The formation energy and Fermi velocity of 17 crystals of three elements were computed with PBE in SIESTA 5.4.2. The table collects the results.

```
crystal     structure  formation energy (eV/atom)  mean Fermi velocity (×10⁵ m/s)
ZnCoO2           R-3m                     -1.0329                            1.25
YAlAu    half-Heusler                     -0.5824                            2.06
CoAu2Rh          C2/m                      0.2884                            2.71
NiCuRu           P3m1                      0.1741                            2.95
Co2NiCu         P-6m2                      0.0734                            3.23
W2SiC            Pmm2                      0.1093                            3.33
CoNiCu2          P4mm                      0.0541                            3.36
ScCrMo2          P2/m                      0.2271                            3.39
TaAlCo2        P4/mmm                     -0.3773                            3.50
YPdC2            Amm2                     -0.2299                            3.51
AlCoCu           I4mm                     -0.1776                            3.76
NbCrC2           R-3m                     -0.2369                            3.96
TaCrC2           R-3m                     -0.2762                            4.21
TiTaAg2        P4/mmm                      0.2353                            4.22
ZnSiN2          P-6m2                      0.3172                            4.83
TiNbMo2       Heusler                     -0.0966                            4.86
Ag2AuSn          P3m1                      0.0836                           11.21
```

Across the table, the formation energy does not predict the Fermi velocity in any clear way. The highest Fermi velocity in the table is that of Ag2AuSn, 11.21 ×10⁵ m/s. The lowest is that of ZnCoO2, 1.25 ×10⁵ m/s.